### Calculated mean nearest-neighbour distance, formation energy and density, crystals of two elements

I computed mean nearest-neighbour distance, formation energy and density for 10 crystals of two elements with r2SCAN+SOC, using the unnamed code. The results are in the table. Unlike the other columns, the mean atomic mass needs no calculation. The formula gives it.

| crystal | structure | mean nearest-neighbour distance (Å) | formation energy (eV/atom) | mean atomic mass (u) | density (g/cm³) |
|---|---|---|---|---|---|
| Zr3Mo2 | R-3m | 2.7580 | -0.022 | 93 | 7.9 |
| ZrB2 | P6/mmm | 2.0688 | -1.068 | 38 | 6.1 |
| Si11Sn | P3m1 | 2.3690 | 0.062 | 36 | 2.8 |
| KN3 | I4/mcm | 1.7258 | 1.236 | 20 | 1.2 |
| BaRh2 | cubic Laves | 2.9392 | -0.152 | 114 | 9.4 |
| In5Ag | P4/mmm | 3.1384 | 0.009 | 114 | 7.8 |
| IrGe | Pnma | 2.4800 | -0.308 | 132 | 14.1 |
| NbAl | P4/mmm | 2.8276 | -0.346 | 60 | 6.0 |
| Pt7Sb | Fm-3m | 2.8231 | -0.073 | 186 | 19.4 |
| AlW2 | P4_2/mnm | 2.5533 | -0.043 | 132 | 14.4 |

The density is highest for Pt7Sb, with 19.4 g/cm³, and lowest for KN3, with 1.2 g/cm³. Where the density is higher, the mean atomic mass is mostly higher as well. Compare Zr3Mo2 and In5Ag. The density of Zr3Mo2 is higher (7.9 g/cm³ against 7.8 g/cm³), but its mean atomic mass, 93 u, is lower than that of In5Ag, 114 u.